We ran PBE+D3(BJ) calculations in GPAW for 9 chlorine-doped crystals that contain sulfur. The table gives the resulting maximum gap near the Fermi level and distance to the site's neighbours for each of them.

<table>
<tr><th>crystal</th><th>crystal structure</th><th>defect</th><th>max. gap near the Fermi level (eV)</th><th>mean distance to neighbours (Å)</th></tr>
<tr><td>HfS2</td><td>CdI2 type</td><td>Cl-doped, cell of 27 atoms</td><td>0.979</td><td>2.67</td></tr>
<tr><td>GaS</td><td>P6_3/mmc</td><td>Cl-doped, cell of 32 atoms</td><td>0.887</td><td>2.59</td></tr>
<tr><td>W2Se3S</td><td>P3m1</td><td>Cl-doped, cell of 24 atoms</td><td>0.628</td><td>2.48</td></tr>
<tr><td>W3Se2S4</td><td>P3m1</td><td>Cl-doped, cell of 36 atoms</td><td>0.551</td><td>2.52</td></tr>
<tr><td>Mo2Se3S</td><td>P3m1</td><td>Cl-doped, cell of 24 atoms</td><td>0.517</td><td>2.51</td></tr>
<tr><td>Sn4Se5S3</td><td>Cm</td><td>Cl-doped, cell of 24 atoms</td><td>0.491</td><td>2.79</td></tr>
<tr><td>SnSeS</td><td>P3m1</td><td>Cl-doped, cell of 36 atoms</td><td>0.419</td><td>2.77</td></tr>
<tr><td>Mo2SeS3</td><td>P-3m1</td><td>Cl-doped, cell of 36 atoms</td><td>0.407</td><td>2.48</td></tr>
<tr><td>WMoTe2S2</td><td>P3m1</td><td>Cl-doped, cell of 24 atoms</td><td>0.274</td><td>2.50</td></tr>
</table>

Across this set, knowing the distance to the site's neighbours of a crystal says little about its maximum gap near the Fermi level. For the 3 entries that contain molybdenum, the mean maximum gap near the Fermi level comes to 0.399 eV, while the remaining crystals average 0.659 eV. At the top of the range, the maximum gap near the Fermi level of Cl-doped HfS2 is largest, at 0.979 eV. At the bottom sits Cl-doped WMoTe2S2, with 0.274 eV.